## Sheets that contain indium, ionisation energy, band gap and electron affinity

Below are ionisation energy, band gap and electron affinity of 12 sheets that contain indium, calculated with PBEsol using VASP.

```
crystal        ionisation energy (eV)  band gap (eV)  electron affinity (eV)
GaInCl6                           8.0           4.00                    3.97
In4BrCl3                          5.0           2.40                    2.59
InSiS3                            6.3           1.99                    4.33
AlIn2Se3                          6.0           1.94                    4.03
InF                               4.8           1.82                    3.01
In2S3                             5.9           1.73                    4.17
In3Se2S                           6.1           1.71                    4.39
In12TeSe10S                       5.9           1.69                    4.26
AlGaIn2Se4                        5.4           1.50                    3.85
NaInI4                            6.3           1.48                    4.78
In2SbAsTe3Se3                     5.4           0.42                    4.99
In2Sb2Te3S3                       5.0           0.22                    4.76
```

The band gap ranges from 0.22 eV for In2Sb2Te3S3 to 4.00 eV for GaInCl6. A larger band gap usually goes with a smaller electron affinity. One exception is InSiS3. Its band gap is larger than that of AlGaIn2Se4 (1.99 eV vs 1.50 eV), but its electron affinity is larger (4.33 eV vs 3.85 eV). Mean band gap: 0.78 eV for the 3 crystals that contain tellurium, 2.06 eV for the others.